Crystals of space group Pmn2_1 that contain boron: lattice parameter c, lattice parameter b, formation energy and volume per atom

I calculated the lattice parameter c, lattice parameter b, formation energy and volume per atom of 7 crystals of space group Pmn2_1 that contain boron with PET-OMAD-S, using UPET, and put the results in the table below.

```
crystal  c (Å)  b (Å)  formation energy (eV/atom)  volume per atom (Å³)
HfNbB2   4.763   6.30                       −0.83                11.905
ScTaB2   4.712   6.40                       −0.71                11.797
HfTiB2   4.743   6.26                       −0.82                11.590
HfVB2    4.602   6.06                       −0.75                10.767
ScVB2    4.486   6.21                       −0.64                10.618
B2AsN    4.842   5.28                       −0.06                 9.406
B2PN     4.694   5.12                       −0.43                 8.522
```

In general, the formation energy goes down as the volume per atom goes up. Where the volume per atom is larger, the formation energy tends to be lower. It doesn't hold for every pair. For ScTaB2 I get a volume per atom of 11.797 Å³ and a formation energy of −0.71 eV/atom, for HfTiB2 a volume per atom of 11.590 Å³ and a formation energy of −0.82 eV/atom, so ScTaB2 has the larger volume per atom but its formation energy is higher.